Minimum direct gaps across crystals that contain nitrogen

What follows is a table of 11 crystals that contain nitrogen. The minimum direct gaps in it were calculated at the mTASK level with VASP 6.6.1. The crystal structures were relaxed beforehand with HSE06+D3, not with the method used for these values. Unlike the other columns, the mean atomic mass is simply worked out from the formula.

| crystal | structure | mean atomic mass (u) | minimum direct gap (eV) |
|---|---|---|---|
| CdH14C14N2Cl2O | P-1 | 12.0 | 2.754 |
| CuCN | P6mm | 29.9 | 3.095 |
| H3C4S3N | P2_1/c | 14.7 | 1.372 |
| TeH4CN2 | P2_1/c | 21.5 | 4.809 |
| H4CN2O | P2_1/c | 7.5 | 8.367 |
| H2C4SN | P2_1/c | 12.0 | 3.830 |
| AgCN | P6mm | 44.6 | 4.455 |
| HgH14C14N2Cl2O | P-1 | 14.6 | 2.817 |
| H3C4S2NO | P-1 | 13.2 | 1.948 |
| H4CSN2 | P2_1/c | 9.5 | 6.154 |
| ZnH14C14N2Cl2O | P-1 | 10.7 | 2.720 |

The minimum direct gap ranges from 1.372 eV for H3C4S3N up to 8.367 eV for H4CN2O. Sorting by minimum direct gap doesn't put the mean atomic mass values in any recognisable order for this table. A clean example is ZnH14C14N2Cl2O 2.720 eV, CdH14C14N2Cl2O 2.754 eV, HgH14C14N2Cl2O 2.817 eV: one element runs down its group and the minimum direct gap increases steadily.